### Computed electron affinity and band gap of films that contain phosphorus

We calculated the electron affinity and band gap of 11 films that contain phosphorus. The method was PBE+D4, and the program was CP2K 2026.2. The results are in the table. Before these calculations, the structures were relaxed with PBE.

```
crystal          crystal structure    film  electron affinity (eV)  band gap (eV)
Al4SbAsP2(010)                  Cm   4.1 Å                     3.8            2.0
In2AsP(11-20)                  R3m   4.3 Å                     3.5            1.7
Al5As3P2(11-20)                R3m   4.0 Å                     3.7            2.1
Ga5As2P3(100)                I-4m2   7.9 Å                     4.0            1.2
GaInAsP(11-20)                 R3m  10.3 Å                     4.1            0.9
CuSi2P3(11-20)                P3m1   3.7 Å                     4.7            0.8
GaBPN(11-20)                   R3m   9.6 Å                     4.2            0.9
Al2InAs2P(100)                Imm2   6.1 Å                     4.9            0.5
Al4GaP5(11-20)                 R3m   7.8 Å                     4.5            1.4
Ga2SbP(11-20)                  R3m   4.1 Å                     3.8            1.4
AlGaPN(11-20)                  R3m   8.7 Å                     4.4            0.3
```

Of all the crystals, Al5As3P2(11-20) reached the largest band gap: 2.1 eV. AlGaPN(11-20) had the smallest band gap: 0.3 eV. A larger electron affinity generally went with a smaller band gap. This was a tendency, not a strict rule. The tendency failed for Al4GaP5(11-20) and GaInAsP(11-20). Al4GaP5(11-20) had a larger electron affinity (4.5 eV against 4.1 eV). But its band gap of 1.4 eV was larger than the 0.9 eV of GaInAsP(11-20). Another case went against the trend. We compared CuSi2P3(11-20) with AlGaPN(11-20). The electron affinity was larger for CuSi2P3(11-20) (4.7 eV against 4.4 eV). The band gap of CuSi2P3(11-20) was larger than that of AlGaPN(11-20), though (0.8 eV against 0.3 eV).